# Calculated volumes per atom for crystals that contain oxygen

We calculated the volumes per atom of 8 crystals that contain oxygen with PBEsol+D3. The calculations were run in VASP 6.6.1, and the results are collected in the table below. The mean atomic mass is given from the formula of each crystal. No calculation of the structure enters it.

```
crystal          volume per atom (Å³)  mean atomic mass (u)
Sr3SnO (Pm-3m)                   25.9                 79.51
BiClO (P4/nmm)                   18.0                 86.81
NiO (rock salt)                   8.6                 37.35
BaTiO3 (P4mm)                    12.6                 46.64
Cu2O (Pn-3m)                     12.4                 47.70
BPO4 (I-4)                       10.4                 17.63
TiO2 (P4_2/mnm)                  10.2                 26.62
CaO (I4_1md)                     13.3                 28.04
```

The volume per atom ranges from 8.6 Å³ for NiO to 25.9 Å³ for Sr3SnO. Broadly, the mean atomic mass follows the volume per atom: a larger volume per atom mostly goes with a higher mean atomic mass. One exception is BPO4. Its volume per atom is larger than that of NiO (10.4 Å³ against 8.6 Å³), yet its mean atomic mass is lower (17.63 u against 37.35 u). Comparing CaO with Cu2O gives one more exception: CaO has a larger volume per atom, 13.3 Å³ against 12.4 Å³, yet a lower mean atomic mass, 28.04 u against 47.70 u.